### Crystals that contain chromium, effective hole mass and minimum direct gap

Below are effective hole mass and minimum direct gap for 7 crystals that contain chromium. The values were computed with rev-vdW-DF2, using VASP 6.6.1. Mean atomic mass is fixed by the formula and is not a calculated quantity.

| crystal | structure | hole mass (mₑ) | mean atomic mass (u) | minimum direct gap (eV) |
|---|---|---|---|---|
| CrWSe4 | P-6m2 | 1.4 | 92 | 0.4 |
| CrMo3O12 | Pm | 1.8 | 33 | 1.3 |
| CrMoO6 | P2_1/m | 2.0 | 30 | 1.6 |
| CrWO6 | P2_1/m | 1.7 | 41 | 1.5 |
| CrWO6 | Amm2 | 1.6 | 41 | 1.7 |
| CrHg2O4 | C2/c | 0.7 | 74 | 1.2 |
| CrMoO6 | Amm2 | 1.5 | 30 | 1.9 |

Of the crystals listed, CrMoO6 (P2_1/m) has the largest effective hole mass and CrHg2O4 the smallest. In most cases, the higher the mean atomic mass, the smaller the effective hole mass. One exception: CrWO6 (P2_1/m), with mean atomic mass 41 u, has an effective hole mass of 1.7 mₑ, while CrMoO6 (Amm2), with mean atomic mass 30 u, has 1.5 mₑ. So CrWO6 (P2_1/m) has the higher mean atomic mass but its effective hole mass is larger. The mean effective hole mass is 1.8 mₑ among the 3 crystals that contain molybdenum and 1.4 mₑ among the others.